Listed: volume per atom, Fermi velocity and formation energy of 9 crystals of space group R-3m that contain niobium, computed with PBEsol in VASP. No calculation was needed for the mean atomic mass, which follows directly from the formula.

```
crystal,volume per atom (Å³),mean atomic mass (u),mean Fermi velocity (×10⁵ m/s),formation energy (eV/atom)
ErNbO2,11.8,73.04,1.3,-2.32
Nb2SiC,13.9,56.48,4.9,-0.49
NbCu,14.9,78.23,5.4,0.26
NbAuP2,16.1,87.96,3.7,-0.12
TiNbSi2,16.2,49.24,3.6,-0.39
LiNbP2,16.3,40.45,4.0,-0.60
Nb3W,16.9,115.64,5.7,-0.03
NbBiO2,17.8,83.47,3.4,-1.61
TaNb,18.0,136.93,5.3,0.31
```

- A tendency is seen: as the Fermi velocity rises, the formation energy mostly rises with it.
- The trend is not followed by Nb2SiC and NbAuP2. The Fermi velocity of Nb2SiC is higher (4.9 ×10⁵ m/s, against 3.7 ×10⁵ m/s for NbAuP2), while the formation energy of Nb2SiC, at −0.49 eV/atom, is lower than the −0.12 eV/atom of NbAuP2.
- At 5.7 ×10⁵ m/s, the Fermi velocity of Nb3W is the highest in the table. The lowest is that of ErNbO2, at 1.3 ×10⁵ m/s.